The table lists band gap, ionisation energy and electron affinity for 11 films that contain tellurium. All values were calculated with WC in SIESTA. Before these calculations, all structures had been relaxed with PBE.

```
crystal	crystal structure	film	band gap (eV)	ionisation energy (eV)	electron affinity (eV)
MgCd2Te2Se(11-20)	P3m1	4.5 Å	2.5	5.759	3.27
ZnCdTe2(11-20)	P3m1	4.5 Å	2.7	5.694	3.04
Zn5Te3Se2(11-20)	R3m	4.3 Å	2.7	5.596	2.86
MgZnCdTe3(11-20)	P3m1	9.1 Å	1.9	5.532	3.61
MgCd4TeS4(100)	I-4m2	4.3 Å	1.8	5.236	3.41
Cd3Hg2Te4Se(100)	I-4m2	7.0 Å	1.2	5.089	3.90
AgSnTeSe(11-20)	R3m	8.4 Å	0.2	5.085	4.85
HfReTe2S2(110)	Imm2	5.3 Å	0.5	5.042	4.58
Ge2SnTe2S(010)	Cm	4.2 Å	1.0	4.833	3.81
K2SiPbTe4(010)	C2/m	8.4 Å	1.3	4.294	2.96
HgTe(10-10)	P3_221	5.5 Å	0.5	4.037	3.56
```

AgSnTeSe(11-20) has the largest electron affinity in the table, 4.85 eV. Zn5Te3Se2(11-20) has the smallest, 2.86 eV. The table shows a tendency: a larger electron affinity goes mostly with a smaller band gap. Against the trend, Cd3Hg2Te4Se(100) has a larger electron affinity than HgTe(10-10), 3.90 eV against 3.56 eV, and a band gap that is larger, 1.2 eV against 0.5 eV. MgZnCdTe3(11-20) and HgTe(10-10) have nearly the same electron affinity, 3.61 eV and 3.56 eV. Their band gap differs clearly: 1.9 eV against 0.5 eV.